The 10 crystals of four elements below are listed with their band gap, effective hole mass and effective electron mass, computed by WC in GPAW 26.7.0. The atomic positions and cell shapes come from an earlier relaxation with PBEsol. Mean atomic masses are derived from the formulas, not from the calculations.

\begin{tabular}{lrrrr}
\hline
crystal & mean atomic mass (u) & band gap (eV) & hole mass (mₑ) & electron mass (mₑ) \\
\hline
Al3Ga2BAs6 (P31m) & 57 & 0.61 & 0.2 & 0.1 \\
AlGaInP3 (P3m1) & 51 & 1.08 & 0.2 & 0.1 \\
Mg5HgTeSe5 (P3m1) & 70 & 0.58 & 0.4 & 0.1 \\
SiGeSnN4 (Cm) & 39 & 1.09 & 0.7 & 0.3 \\
Si2GeSnO8 (Cmm2) & 31 & 2.17 & 1.4 & 0.3 \\
Al2InAsP2 (P3m1) & 51 & 0.66 & 0.2 & 0.3 \\
Zr2GeSnO8 (P2/m) & 42 & 1.74 & 1.8 & 0.4 \\
AlGaBP3 (P3m1) & 33 & 0.84 & 0.3 & 0.4 \\
Pb2SeSO6 (Pm) & 62 & 2.82 & 1.7 & 0.6 \\
Sr2NiPtO6 (P-3m1) & 53 & 0.83 & 2.6 & 1.2 \\
\hline
\end{tabular}

- A larger effective hole mass mostly goes with a larger effective electron mass in these crystals.
- An exception is Mg5HgTeSe5: its effective hole mass is larger than that of Al2InAsP2 (0.4 mₑ against 0.2 mₑ), yet its effective electron mass is smaller (0.1 mₑ against 0.3 mₑ).
- Comparison of Si2GeSnO8 with AlGaBP3 gives a further exception. For effective hole mass, Si2GeSnO8 gives 1.4 mₑ and AlGaBP3 gives 0.3 mₑ, so Si2GeSnO8 has the larger effective hole mass. For effective electron mass, Si2GeSnO8 gives 0.3 mₑ and AlGaBP3 gives 0.4 mₑ, so the effective electron mass of Si2GeSnO8 is smaller.
- For the 4 members that contain oxygen, the mean effective hole mass is 1.9 mₑ. For all other members it is 0.3 mₑ.